Calculated values of density and volume per atom for 9 crystals that contain copper follow. Method: PBEsol, program: the unnamed code. The column of mean atomic mass was taken from the formulas, not computed.

```
crystal       structure  mean atomic mass (u)  density (g/cm³)  volume per atom (Å³)
KCuH3            I4/mcm                    21              3.2                 11.11
AlCuSe2        P6_3/mmc                    62              4.8                 21.65
CdCu2SnTe2S2       Fmm2                    85              5.7                 24.80
GaInCu2Se4          I-4                    78              5.7                 22.75
La2ZnCu2Sn           Pc                    98              7.4                 21.97
Ti2CuRu          P4/mmm                    65              7.7                 14.04
Mn2Ni3Cu3          P4mm                    60              8.7                 11.34
MnInCu4          P6_3mc                    71              8.8                 13.38
GaCu6Sn           P-6m2                    71              9.1                 12.95
```

Where the mean atomic mass is higher, the volume per atom is usually larger too. Compare GaCu6Sn with AlCuSe2: mean atomic mass 71 u and 62 u, volume per atom 12.95 Å³ and 21.65 Å³. Here the higher mean atomic mass comes with the smaller volume per atom. Of all entries, CdCu2SnTe2S2 reaches the largest volume per atom (24.80 Å³), while KCuH3 has the smallest (11.11 Å³).